### Crystals that contain tin: Debye temperature, Poisson's ratio and shear modulus

This table holds calculated Debye temperature, Poisson's ratio and shear modulus for 7 crystals that contain tin. The method was SevenNet-0, and the program was SevenNet 0.13.0. The mean atomic mass is not a calculated result. It follows from the formula.

```
crystal     structure  mean atomic mass (u)  elastic Debye temperature (K)  Poisson's ratio  shear modulus (GPa)
Si7SnC8            Pm                  25.7                          803.5            0.264               112.32
Mg5SnO6            Cm                  28.0                          438.3            0.300                33.99
Ca6GeSnO2       Fm-3m                  46.4                          358.1            0.256                32.21
Cu5Au3Sn8       P-3m1                 116.1                          157.4            0.406                15.28
Sc9InSn2B3      P-3m1                  52.6                          227.3            0.412                14.50
Li2MgSnSe4         Pc                  59.1                          187.2            0.327                10.37
MgAuSn         P6_3mc                 113.3                          118.1            0.430                 8.08
```

A higher Poisson's ratio usually goes with a lower Debye temperature in this table. Si7SnC8 goes against this. Its Poisson's ratio is higher than that of Ca6GeSnO2 (0.264 against 0.256). Yet its Debye temperature is higher (803.5 K against 358.1 K). Top of the range in Poisson's ratio: MgAuSn, 0.430. Bottom: Ca6GeSnO2, 0.256.